### Calculated surface energy, band gap and work function of films that contain strontium

The table below gives the surface energy, band gap and work function of 9 films that contain strontium, all calculated with r2SCAN in the unnamed plane-wave code.

| crystal | crystal structure | film | surface energy (J/m²) | band gap (eV) | work function (eV) |
|---|---|---|---|---|---|
| SrPdP(11-20) | P6_3/mmc | 4.1 Å | 1.06 | 0.0 | 3.132 |
| SrCu2Sb2(110) | P4/nmm | 9.0 Å | 0.66 | 0.0 | 4.079 |
| BaSrCa2Sb2O(100) | I4mm | 7.2 Å | 0.99 | 0.0 | 3.169 |
| Sr2As(100) | I4/mmm | 11.9 Å | 0.49 | 0.0 | 2.453 |
| Sr3MnN3(0001) | P6_3/m | 5.2 Å | 0.69 | 0.0 | 2.564 |
| SrCu2N2(110) | P2/m | 7.5 Å | 0.34 | 0.0 | 3.398 |
| SrAlGe(11-20) | P-6m2 | 8.6 Å | 0.88 | 0.0 | 3.760 |
| SrCu2O3(100) | Pmmn | 9.9 Å | 1.04 | 0.0 | 4.242 |
| Sr2SnBiP2(110) | P4mm | 12.6 Å | 0.40 | 0.0 | 3.736 |

The values give no sign of a systematic link between the surface energy and the work function. The surface energy is highest for SrPdP(11-20) and lowest for SrCu2N2(110), the two values being 1.06 J/m² and 0.34 J/m².